Computed density of states near the Fermi level and work function for films with (100) faces

The table below lists the density of states near the Fermi level and work function of 10 films with (100) faces, all calculated with PBEsol in CP2K 2026.2. The geometries come from an earlier relaxation with r2SCAN.

```
crystal          crystal structure    film  DOS within 0.2 eV of the Fermi level (states/eV per atom)  work function (eV)
La2InNi2(100)               P4/mbm   7.5 Å                                                      0.727                 2.6
NbW2Mo3(100)                  C2/m  19.0 Å                                                      0.635                 4.3
NbAsP(100)                    C2/m   4.0 Å                                                      0.572                 4.4
Nb2CN(100)                    Imm2   4.5 Å                                                      0.687                 4.1
Nb5W2(100)                  I4/mmm   8.0 Å                                                      0.993                 4.0
Ta6Nb(100)                    C2/m  10.3 Å                                                      1.292                 4.3
Al4CoNiRu2(100)             I4/mmm   6.2 Å                                                      0.833                 5.1
RuB2(100)                     Pmmn   8.5 Å                                                      0.287                 5.2
LaMg2Zn2(100)               I4/mmm   8.6 Å                                                      0.803                 3.3
HfCoNiSi2(100)              P4/nmm   5.5 Å                                                      0.934                 4.7
```

The table spans work function values from 2.6 eV for La2InNi2(100) up to 5.2 eV for RuB2(100). For these crystals, density of states near the Fermi level and work function do not follow each other in any clear way.